For this exercise I calculated the minimum direct gaps of 15 crystals of space group R-3m with HSE06, running the unnamed code, and collected the results in the table below. I took crystal structures that had already been relaxed with PBEsol. The mean atomic mass column is taken from the formula, not from the calculations.

| crystal | minimum direct gap (eV) | mean atomic mass (u) |
|---|---|---|
| Pb2SeS | 0.66 | 131.36 |
| BaHgO2 | 3.93 | 92.48 |
| Cs4ZrGeCl12 | 3.97 | 62.27 |
| Cs4TiGeCl12 | 3.67 | 59.86 |
| K4PI | 0.70 | 52.38 |
| Ca6As3P | 1.52 | 49.62 |
| Zr3HfO8 | 5.38 | 48.35 |
| YSc2In2N5 | 3.04 | 47.85 |
| Mg6As3P | 1.46 | 40.16 |
| YSc2Ga2N5 | 2.75 | 38.83 |
| Ga3AlN4 | 3.03 | 36.52 |
| ScGaN2 | 4.25 | 35.67 |
| YSc2Al2N5 | 2.55 | 30.28 |
| Sc3AlN4 | 2.65 | 27.23 |
| SiC4 | 3.96 | 15.23 |

The minimum direct gap ranges from 0.66 eV for Pb2SeS up to 5.38 eV for Zr3HfO8. In this table, mean atomic mass and minimum direct gap are not related in any clear way. Along YSc2Al2N5 2.55 eV, YSc2Ga2N5 2.75 eV, YSc2In2N5 3.04 eV only one element is replaced, each time by the next one down the same group, and the minimum direct gap goes up every time. Compare Zr3HfO8 and YSc2In2N5: almost equal in mean atomic mass, at 48.35 u and 47.85 u, yet far apart in minimum direct gap, at 5.38 eV and 3.04 eV.